# Results for crystals of space group Cmc2_1: volume per atom, effective electron mass and shear modulus

The volume per atom, effective electron mass and shear modulus of 6 crystals of space group Cmc2_1 were computed at the PBE level with the unnamed plane-wave code. The table below gives the results.

```
crystal,volume per atom (Å³),electron mass (mₑ),shear modulus (GPa)
Ti2SN2,18.538,1.0,22.2
Ti2N2O,16.662,0.9,29.6
Cu2SiO3,12.607,0.7,17.0
B3P2N,9.616,0.4,195.2
ScIn2N3,15.519,0.2,48.9
Sr2YInTe5,34.902,0.2,15.8
```

In general, the shear modulus was lower where the volume per atom was larger. An exception appeared between Ti2N2O and Cu2SiO3. The volume per atom was 16.662 Å³ for Ti2N2O and 12.607 Å³ for Cu2SiO3, but the shear modulus was 29.6 GPa and 17.0 GPa, so the shear modulus of Ti2N2O was higher. Across the table, the volume per atom ranged from 9.616 Å³ for B3P2N to 34.902 Å³ for Sr2YInTe5.